## Calculated maximum atomic spin moment and formation energy of crystals of space group Pm

Calculated maximum atomic spin moment and formation energy are tabulated for 11 crystals of space group Pm. Calculations were done with PBEsol in Quantum ESPRESSO. Mean atomic masses are taken from the formulas, not from the calculations. Whether each of these crystals can be made is not shown by such calculations, and some are known only on paper.

<table>
<tr><th>crystal</th><th>max. spin moment of an atom (μB)</th><th>formation energy (eV/atom)</th><th>mean atomic mass (u)</th></tr>
<tr><td>Mn3Fe2Ni4Pt3</td><td>3.03</td><td>−0.088</td><td>91</td></tr>
<tr><td>Co6Pd3Ir</td><td>1.98</td><td>0.108</td><td>87</td></tr>
<tr><td>Co6PdIr3</td><td>1.90</td><td>0.101</td><td>104</td></tr>
<tr><td>CoAgPdSn</td><td>1.46</td><td>−0.037</td><td>98</td></tr>
<tr><td>MnFe2NiB4</td><td>1.39</td><td>−0.437</td><td>34</td></tr>
<tr><td>Fe3PtB4</td><td>1.34</td><td>−0.291</td><td>51</td></tr>
<tr><td>HfTiVWO8</td><td>1.09</td><td>−2.606</td><td>49</td></tr>
<tr><td>CoIr5Si2Ge</td><td>0.94</td><td>−0.290</td><td>128</td></tr>
<tr><td>Fe3NiB4</td><td>0.90</td><td>−0.416</td><td>34</td></tr>
<tr><td>MnCrB7C</td><td>0.46</td><td>−0.176</td><td>19</td></tr>
<tr><td>CoPtRu2Si4</td><td>0.22</td><td>−0.657</td><td>71</td></tr>
</table>

A higher formation energy mostly goes with a larger maximum atomic spin moment here. Against this trend, the maximum atomic spin moment of MnCrB7C (0.46 μB) is smaller than that of MnFe2NiB4 (1.39 μB), even though the formation energy of MnCrB7C (−0.176 eV/atom) is higher than that of MnFe2NiB4 (−0.437 eV/atom). The maximum atomic spin moment ranges from 0.22 μB for CoPtRu2Si4 to 3.03 μB for Mn3Fe2Ni4Pt3.